The table collects the calculated band gaps of 12 crystals of three elements, obtained with AK13 as implemented in VASP. Prior to these calculations, the structures were relaxed with HSE06. No calculation is required for the mean atomic mass, which is determined by the formula.

\begin{tabular}{lrrr}
\hline
crystal & structure & mean atomic mass (u) & band gap (eV) \\
\hline
HgPbTe2 & P-4m2 & 165.7 & 0.63 \\
HgPbSe2 & P-4m2 & 141.4 & 0.97 \\
HgPbS2 & P-4m2 & 118.0 & 1.43 \\
InBiO3 & Cm & 74.4 & 3.74 \\
GaBiO3 & Cm & 65.3 & 3.55 \\
Sr3SiO & Imma & 61.4 & 0.98 \\
W2SO5 & P4mm & 60.0 & 1.16 \\
AlBiO3 & Cm & 56.8 & 3.38 \\
AlInP2 & P3m1 & 50.9 & 2.55 \\
CaGe2O5 & C2/c & 33.2 & 3.84 \\
CaSi2O5 & C2/c & 22.0 & 6.71 \\
MgSiO3 & Cmcm & 20.1 & 6.58 \\
\hline
\end{tabular}

The largest band gap in the table is found for CaSi2O5 (6.71 eV), and the smallest band gap for HgPbTe2 (0.63 eV). Crystals with a higher mean atomic mass tend to have a smaller band gap.

The tendency does not hold for InBiO3 and W2SO5. With a mean atomic mass of 74.4 u, InBiO3 exceeds W2SO5 (60.0 u), but its band gap, 3.74 eV, is larger than that of W2SO5, 1.16 eV. In the comparison of HgPbS2 with Sr3SiO, a similar deviation is observed. The higher mean atomic mass is found for HgPbS2, with 118.0 u against 61.4 u, while the band gap of HgPbS2, 1.43 eV, is larger than the 0.98 eV calculated for Sr3SiO.